We report the band gaps of 13 crystals of space group R-3m, calculated at the B3LYP level with VASP. Before the present calculations, each structure was relaxed with PBEsol. Mean atomic mass is derived from composition, not from the calculations.

| crystal | band gap (eV) | mean atomic mass (u) |
|---|---|---|
| GeSnTe2 | 0.81 | 112 |
| NaInF4 | 6.63 | 36 |
| YCuO2 | 4.46 | 46 |
| CsZnCl3 | 4.88 | 61 |
| LiYS2 | 3.25 | 40 |
| K3Cu3Sb2 | 2.36 | 69 |
| K4ZnP2 | 2.13 | 41 |
| K3Cu3P2 | 2.64 | 46 |
| NaScF4 | 8.89 | 24 |
| Sn2SeS3 | 1.83 | 69 |
| Si3Ge3N8 | 4.43 | 30 |
| CdPb3Se4 | 1.27 | 131 |
| ZrSi3Ge2N8 | 2.58 | 31 |

The largest band gap in the table belongs to NaScF4 (8.89 eV), the smallest to GeSnTe2 (0.81 eV). Where the mean atomic mass is higher, the band gap is usually smaller. For CsZnCl3 and ZrSi3Ge2N8, the trend is reversed: 61 u against 31 u in mean atomic mass, but 4.88 eV against 2.58 eV in band gap, so the band gap of CsZnCl3 is larger.